# Table of mean nearest-neighbour distance and surface energy for films that contain niobium

UPET was used to calculate the mean nearest-neighbour distance and surface energy of 10 films that contain niobium with PET-OMat-S, and the results were entered in the table.

\begin{tabular}{lrrrr}
\hline
crystal & crystal structure & film & mean nearest-neighbour distance (Å) & surface energy (J/m²) \\
\hline
Nb2CS(11-20) & P6\_3/mmc & 8.2 Å & 2.25 & 1.88 \\
NbWMo(001) & Cmcm & 6.8 Å & 2.71 & 2.80 \\
Nb2Se3(010) & P2\_1/m & 3.4 Å & 2.52 & 0.57 \\
TiNbAl2Ru(110) & I4mm & 4.3 Å & 2.57 & 1.62 \\
TiTaNbMo3(010) & Cmm2 & 9.1 Å & 2.71 & 2.25 \\
Nb2CN(11-20) & P3m1 & 9.8 Å & 2.04 & 1.37 \\
YNbO4(010) & Imm2 & 6.6 Å & 1.95 & 0.71 \\
NbW6(110) & C2/m & 8.8 Å & 2.64 & 3.35 \\
Nb2Al3Ni(10-10) & P6\_3/mmc & 13.3 Å & 2.58 & 1.95 \\
NbAs2(100) & C2/m & 8.1 Å & 2.64 & 1.14 \\
\hline
\end{tabular}

A larger mean nearest-neighbour distance mostly went together with a higher surface energy. Compared with Nb2CS(11-20), NbAs2(100) had a larger mean nearest-neighbour distance, 2.64 Å against 2.25 Å, but a lower surface energy, 1.14 J/m² against 1.88 J/m², contrary to the tendency.